Crystals of three elements: exciton binding energy and refractive index at 589 nm with excitons

Table entries give the exciton binding energy and refractive index at 589 nm with excitons for 7 crystals of three elements. These values come from G0W0+BSE calculations carried out in VASP. The crystal structures had been relaxed with PBEsol before these calculations.

```
crystal          binding energy of the lowest direct exciton (eV)  refractive index at 589 nm, with excitons
NbAlF8 (Amm2)                                               3.025                                      1.403
Ca2MgO3 (Immm)                                              0.650                                      1.868
ScCrO3 (R3c)                                                2.247                                      2.137
HfSi5N8 (I-4)                                               0.411                                      2.331
ScNbO4 (Cmmm)                                               0.583                                      2.381
TaCu3S4 (P-43m)                                             0.491                                      2.754
NbCu3S4 (P-43m)                                             0.454                                      2.846
```

A larger exciton binding energy usually goes together with a lower refractive index at 589 nm with excitons in this table. The tendency does not hold for TaCu3S4 and HfSi5N8: TaCu3S4 has the larger exciton binding energy, 0.491 eV against 0.411 eV, but a higher refractive index at 589 nm with excitons, 2.754 against 2.331. The exciton binding energy ranges from 0.411 eV for HfSi5N8 to 3.025 eV for NbAlF8.